### Table of volume per atom and density for crystals of space group I4_1/amd

For 12 crystals of space group I4_1/amd, the table shows the volume per atom and density. These were obtained from r2SCAN calculations in the unnamed plane-wave code. The mean atomic mass follows directly from the formula. No calculation is needed for it.

| crystal | mean atomic mass (u) | volume per atom (Å³) | density (g/cm³) |
|---|---|---|---|
| P | 31.0 | 14.98 | 3.4 |
| Zr | 91.2 | 23.38 | 6.5 |
| As2S | 60.6 | 19.97 | 5.0 |
| W | 183.8 | 17.35 | 17.6 |
| C | 12.0 | 5.64 | 3.5 |
| As2Se | 76.3 | 21.59 | 5.9 |
| Ga | 69.7 | 18.69 | 6.2 |
| As2Te | 92.5 | 24.33 | 6.3 |
| SiO2 | 20.0 | 8.53 | 3.9 |
| Au | 197.0 | 19.14 | 17.1 |
| As | 74.9 | 19.92 | 6.2 |
| Zn | 65.4 | 16.40 | 6.6 |

The density is highest for W, with 17.6 g/cm³. It is lowest for P, with 3.4 g/cm³. In most cases, a higher mean atomic mass goes with a higher density. The tendency fails for As2Se and Zn. Of the two, As2Se has the higher mean atomic mass, with 76.3 u against 65.4 u. But the density of As2Se is lower: 5.9 g/cm³ against 6.6 g/cm³. As2Se is less dense than Zn, although its atoms are heavier. Its atoms take up more room: 21.59 Å³ against 16.40 Å³. This explains the difference, since density is mean atomic mass over volume per atom. Consider As2S 5.0 g/cm³, As2Se 5.9 g/cm³, As2Te 6.3 g/cm³. Only one element changes, going down its group. The density grows each time.